## Computed volume per atom, band gap and refractive index for a set of crystals that contain oxygen

The entries of the following table give the volume per atom, band gap and refractive index of 6 crystals that contain oxygen, as computed with PBE in VASP. The mean atomic mass listed in the table is obtained from the formula, not from the calculations. As a rule, PBE underestimates band gaps relative to measurement.

```
crystal,volume per atom (Å³),mean atomic mass (u),band gap (eV),long-wavelength refractive index
TiGe3O8 (C2/m),10.00,32.81,1.633,2.30
CaBi2O4 (spinel),17.93,74.58,1.747,2.34
AlIn2BO6 (R32),11.74,36.34,2.079,1.98
MgTi2PbO6 (I4mm),13.74,42.32,2.232,2.23
CsSbH2O4 (P2_1),18.57,40.09,2.732,1.63
CO2 (R32),9.40,14.67,5.733,1.69
```

Among all entries, the largest band gap is found for CO2 and the smallest band gap for TiGe3O8, with values of 5.733 eV and 1.633 eV respectively. The refractive index and the band gap broadly move in opposite directions. Where the refractive index is higher, the band gap is usually smaller. The trend does not hold for every pair. For CaBi2O4 the refractive index is 2.34, higher than the 2.30 of TiGe3O8, but the band gap of CaBi2O4 is 1.747 eV, which is larger than the 1.633 eV found for TiGe3O8.